Elastic constant C44, shear modulus, elastic constant C33 and density of 17 crystals that contain cobalt, from SevenNet-0 calculations in SevenNet.

| crystal | structure | C44 (GPa) | shear modulus (GPa) | C33 (GPa) | density (g/cm³) |
|---|---|---|---|---|---|
| Co3Pt4Sn4 | P3m1 | 9.4 | 8 | 208.1 | 12.9 |
| Co2NiGe6 | P-3m1 | 14.7 | 17 | 140.2 | 7.3 |
| Fe2Co3Pd3 | R-3m | 28.3 | 33 | 286.5 | 9.7 |
| Co5Cu | P-6m2 | 29.9 | 51 | 329.0 | 9.0 |
| Co3Ru3WMo | P-6m2 | 35.5 | 41 | 345.4 | 11.9 |
| MgCoO3 | R-3 | 40.8 | 46 | 193.4 | 4.5 |
| Co5Cu3 | R-3m | 40.8 | 51 | 257.3 | 8.8 |
| Al6CoNi2 | P-3m1 | 45.0 | 43 | 182.8 | 4.2 |
| NbCo6Mo | P-6m2 | 54.1 | 52 | 315.7 | 9.5 |
| MnFe3Co2 | P-3m1 | 56.4 | 58 | 301.6 | 8.7 |
| Co2Ni | CdI2 type | 58.8 | 69 | 297.5 | 9.0 |
| CoCuPtRu | P4mm | 67.1 | 53 | 257.0 | 13.5 |
| MnFeCo4Ni2 | P3m1 | 70.7 | 73 | 440.3 | 9.0 |
| Al2CoRh | P4/mmm | 74.9 | 52 | 224.6 | 7.1 |
| TiCo3Rh3W | P-4m2 | 77.5 | 49 | 279.1 | 11.3 |
| TaCo6Mo | P4/mmm | 86.2 | 66 | 285.8 | 11.0 |
| TiZn2Co | P4/mmm | 99.0 | 46 | 163.6 | 7.3 |

TiZn2Co tops the table in elastic constant C44 with 99.0 GPa, and Co3Pt4Sn4 comes last with 9.4 GPa. On the whole, the higher the shear modulus, the higher the elastic constant C44. MnFe3Co2 and TiZn2Co go against this. MnFe3Co2 has the higher shear modulus (58 GPa against 46 GPa) but a lower elastic constant C44 (56.4 GPa against 99.0 GPa). The same holds for Co5Cu against Al6CoNi2, where the shear modulus is higher for Co5Cu (51 GPa against 43 GPa) while the elastic constant C44 is lower (29.9 GPa against 45.0 GPa).